Tabulated are calculated gap between filled and empty levels and maximum atomic spin moment (HSE06@PBE, GPAW 26.7.0) for 8 carbon-doped crystals that contain nitrogen. Before these calculations, each structure was relaxed with PBE.

```
crystal    crystal structure                     defect  gap between filled and empty levels (eV)  max. spin moment of an atom (μB)
Ga5InN6                   Cm  C-doped, cell of 36 atoms                                       0.7                              0.16
AlN                 wurtzite  C-doped, cell of 48 atoms                                       1.4                              0.17
Sr2NCl                  R-3m  C-doped, cell of 28 atoms                                       1.4                              0.20
HfSi2N4                   Cc  C-doped, cell of 28 atoms                                       1.6                              0.19
HfGe5N8                   Pm  C-doped, cell of 28 atoms                                       2.0                              0.25
Si4GeSnN8                 Pm  C-doped, cell of 28 atoms                                       2.1                              0.23
Ge2SiN4                I-42d  C-doped, cell of 28 atoms                                       2.3                              0.23
Si5GeN8                  I-4  C-doped, cell of 28 atoms                                       2.3                              0.23
```

The maximum atomic spin moment ranges from 0.16 μB for C-doped Ga5InN6 to 0.25 μB for C-doped HfGe5N8. Crystals with a larger gap between filled and empty levels mostly have a larger maximum atomic spin moment as well. C-doped Ge2SiN4 and C-doped HfGe5N8 run against this trend. The gap between filled and empty levels of C-doped Ge2SiN4 is larger (2.3 eV against 2.0 eV), but its maximum atomic spin moment is smaller (0.23 μB against 0.25 μB). Crystals that contain germanium (4 in total) average 0.24 μB in maximum atomic spin moment, the others 0.18 μB.